For 6 crystals of space group P-4m2 that contain nitrogen I give here the minimum direct gaps. The values come from my own calculations with mBJ, run in VASP. The structures used here had been relaxed beforehand with PBEsol, not with the method of the calculations themselves. The column of mean atomic mass needs no calculation, since the formula fixes it.

```
crystal  minimum direct gap (eV)  mean atomic mass (u)
ScAlN2                      4.19                  25.0
GaAlN2                      3.95                  31.2
ScGaN2                      4.05                  35.7
YAlN2                       3.21                  36.0
ScInN2                      2.97                  46.9
GaInN2                      1.41                  53.1
```

The minimum direct gap ranges from 1.41 eV for GaInN2 to 4.19 eV for ScAlN2. Where one crystal has a higher mean atomic mass than another, its minimum direct gap is usually smaller. The tendency does not hold for ScGaN2 and GaAlN2: with 35.7 u the mean atomic mass of ScGaN2 is higher than the 31.2 u of GaAlN2, while the minimum direct gap of ScGaN2, 4.05 eV, is larger than that of GaAlN2, 3.95 eV. In the series ScAlN2 4.19 eV, ScGaN2 4.05 eV, ScInN2 2.97 eV a single element is replaced by the next one down its group each time, and each replacement lowers the minimum direct gap.